Computed surface energy, density of states near the Fermi level, band gap and work function for films that contain oxygen

Here are 14 films that contain oxygen, each with its surface energy, density of states near the Fermi level, band gap and work function. The numbers come from calculations with PBE, run in the unnamed plane-wave code.

\begin{tabular}{lrrrrrr}
\hline
crystal & crystal structure & film & surface energy (J/m²) & DOS within 0.2 eV of the Fermi level (states/eV per atom) & band gap (eV) & work function (eV) \\
\hline
IrO2(110) & rutile & 9.6 Å & 1.463 & 0.70 & 0.000 & 6.0 \\
VO2(100) & P4\_2/mnm & 11.5 Å & 0.433 & 0.46 & 0.000 & 5.8 \\
TiNb3O8(010) & Cmmm & 3.5 Å & 1.006 & 0.63 & 0.000 & 5.2 \\
CoCu2O3(100) & Pmmn & 7.6 Å & 0.536 & 0.74 & 0.000 & 5.2 \\
TaWO4(100) & P-42\_1m & 9.9 Å & 1.084 & 0.24 & 0.000 & 4.9 \\
HfWO4(010) & Cmmm & 3.5 Å & 1.032 & 0.47 & 0.000 & 4.7 \\
TiVO4(100) & I-4m2 & 5.7 Å & 0.476 & 0.26 & 0.000 & 4.7 \\
RuBiO3(11-20) & R3c & 11.6 Å & 0.822 & 0.65 & 0.000 & 4.7 \\
TiNbO4(010) & Cmmm & 6.8 Å & 0.468 & 0.70 & 0.000 & 4.2 \\
TiTaO4(110) & I4\_1md & 4.8 Å & 0.944 & 0.45 & 0.000 & 4.1 \\
HfNbO4(010) & Pmmn & 5.4 Å & 1.201 & 0.34 & 0.000 & 3.3 \\
Y2BiO2(100) & I4/mmm & 7.8 Å & 0.893 & 0.23 & 0.000 & 3.3 \\
SrNb2PbO6(100) & I-42m & 8.6 Å & 0.947 & 0.30 & 0.000 & 3.2 \\
Ti2O3(0001) & R-3c & 7.0 Å & 1.539 & 1.25 & 0.000 & 3.2 \\
\hline
\end{tabular}

Ti2O3(0001) has the highest surface energy in the table. The lowest belongs to VO2(100). Sorting the crystals by work function does not sort them by surface energy in any recognisable way.